# Crystals of three elements and their calculated minimum optical phonon frequency and volume per atom

For 13 crystals of three elements, the minimum optical phonon frequency and volume per atom were computed at the PBE level with GPAW. The results are collected in the table.

```
crystal,structure,min. optical phonon at Γ (cm⁻¹),volume per atom (Å³)
SiGe2C,Pmm2,128,16.40
Sr3SnO,Pm-3m,78,27.81
TaSbO5,I4mm,-151,18.81
Zn2TeSe,P-4m2,60,26.38
Cs2SnBr6,Fm-3m,22,39.51
KLuS2,R-3m,93,25.09
AlCoCu2,P4/mmm,164,11.97
MoSi3C4,P3m1,115,11.14
Li2GaAu,F-43m,125,15.29
TaWGe2,P4/mmm,-92,17.66
Sn2SeS,R-3m,-48,26.27
B2SbAs,P3m1,108,16.07
ZnAl4Pd,I422,98,16.28
```

Among the crystals listed, AlCoCu2 has the highest minimum optical phonon frequency, at 164 cm⁻¹, and TaSbO5 the lowest, at -151 cm⁻¹. The minimum optical phonon frequency is mostly lower where the volume per atom is larger. An exception is formed by Sr3SnO and TaSbO5: the volume per atom of Sr3SnO (27.81 Å³) is larger than that of TaSbO5 (18.81 Å³), yet its minimum optical phonon frequency (78 cm⁻¹) is higher than that of TaSbO5 (-151 cm⁻¹).

A negative entry in the phonon table stands for an imaginary frequency. The presence of an imaginary frequency shows that the structure is not stable in this form.